Here are 7 crystals that contain copper with their effective hole mass and volume per atom. Every value comes from a PBE calculation in VASP. PBE usually gives volumes slightly larger than measured, so densities come out slightly too low.

| crystal | structure | hole mass (mₑ) | volume per atom (Å³) |
|---|---|---|---|
| Cu3BiS3 | P2_12_12_1 | 0.74 | 19.76 |
| CuCl | zinc blende | 0.81 | 19.97 |
| VCu3Se3S | R3m | 0.60 | 21.87 |
| SrTiCu2Se4 | Ama2 | 0.69 | 24.62 |
| KVCu2Se4 | Ama2 | 0.89 | 25.72 |
| CuI | zinc blende | 0.41 | 28.09 |
| Sc3CuTeSeS3 | P-6 | 0.79 | 31.39 |

In this table, volume per atom and effective hole mass show no clear relation. KVCu2Se4 has the largest effective hole mass in the table, 0.89 mₑ, while CuI has the smallest, 0.41 mₑ.